The band gap and electron affinity reported here for 7 sheets that contain iodine are calculated values. I obtained them with PBEsol+D3(BJ), as implemented in GPAW, and list them in the table. The structures used here had been relaxed with PBE+D3(BJ) in advance.

| crystal | form | band gap (eV) | electron affinity (eV) |
|---|---|---|---|
| Li4I2O | 2 layers | 4.5 | 1.5 |
| CdI2 | single layer | 2.6 | 3.6 |
| PbI2 | single layer | 2.5 | 3.9 |
| BiI3 | 4 layers | 2.3 | 3.8 |
| SbAsI6 | single layer | 2.0 | 3.8 |
| LiIO4 | 4 layers | 1.9 | 6.5 |
| MgHgI4 | 2 layers | 1.8 | 4.4 |

Crystals with a larger band gap tend to have a smaller electron affinity, although the trend is not strict. This does not hold for PbI2 and SbAsI6. Although PbI2 has the larger band gap (2.5 eV against 2.0 eV), its electron affinity (3.9 eV) is larger than that of SbAsI6 (3.8 eV). The calculated band gap is smallest for MgHgI4, with 1.8 eV, and largest for Li4I2O, with 4.5 eV.